The table lists 8 point defects in crystals that contain oxygen with their distance to the site's neighbours and maximum gap near the Fermi level. We calculated these values with PBEsol+U, using SIESTA.

| crystal | crystal structure | defect | mean distance to neighbours (Å) | max. gap near the Fermi level (eV) |
|---|---|---|---|---|
| InCuO2 | P6_3/mmc | Cd-doped, cell of 32 atoms | 2.2784 | 0.46 |
| CsCuO2 | Cmcm | 12.5% Zn | 1.9082 | 0.70 |
| ZrHf2TiO8 | Pmm2 | 6.25% N | 2.1256 | 1.30 |
| ZnSnO3 | R-3 | Ta-doped, cell of 40 atoms | 2.0113 | 1.34 |
| Li4H3BrO3 | P2_1/m | 6.25% Co | 2.1209 | 1.91 |
| CdTiO3 | R-3 | 16.7% N | 2.0192 | 2.25 |
| Li2Ti6O13 | C2/m | 3.85% N | 2.0906 | 2.51 |
| TiO2 | I4_1/amd | In-doped, +2.4% biaxial strain in the (001) plane, cell of 24 atoms | 2.0345 | 3.64 |

- At 3.64 eV, In-doped TiO2 shows the largest maximum gap near the Fermi level of the set. Cd-doped InCuO2 shows the smallest, with 0.46 eV.
- The maximum gap near the Fermi level and the distance to the site's neighbours show no clear relation in this table.
- The 4 crystals that contain titanium have a mean maximum gap near the Fermi level of 2.42 eV. The remaining crystals average 1.10 eV.